The table below lists the densities of states near the Fermi level of 8 crystals that contain nitrogen, calculated with revPBE in SIESTA. For the structure relaxation, PBEsol was used, which is not the method behind the values shown here. The mean atomic mass in the table is not a result of the calculations. It follows directly from the chemical formula.

```
crystal            mean atomic mass (u)  DOS within 0.2 eV of the Fermi level (states/eV per atom)
HfN (zinc blende)                    96                                                       0.31
ZrN (NiAs type)                      53                                                       0.36
Ta2W3CN4 (Amm2)                      98                                                       0.33
Ta3Mo3N4 (P4mm)                      89                                                       0.31
ZrNb3N4 (R-3m)                       53                                                       0.45
Ti3NbCN3 (R3m)                       36                                                       0.38
HfMoN2 (P-6m2)                       76                                                       0.27
V2N (P-31m)                          39                                                       0.54
```

Crystals with a higher density of states near the Fermi level tend to have a lower mean atomic mass. Not every pair fits. Take Ta2W3CN4 (density of states near the Fermi level 0.33 states/eV per atom, mean atomic mass 98 u) and HfMoN2 (density of states near the Fermi level 0.27 states/eV per atom, mean atomic mass 76 u): Ta2W3CN4 has the higher density of states near the Fermi level, yet its mean atomic mass is higher. Of all crystals in the table, V2N has the highest density of states near the Fermi level (0.54 states/eV per atom), and HfMoN2 has the lowest density of states near the Fermi level (0.27 states/eV per atom).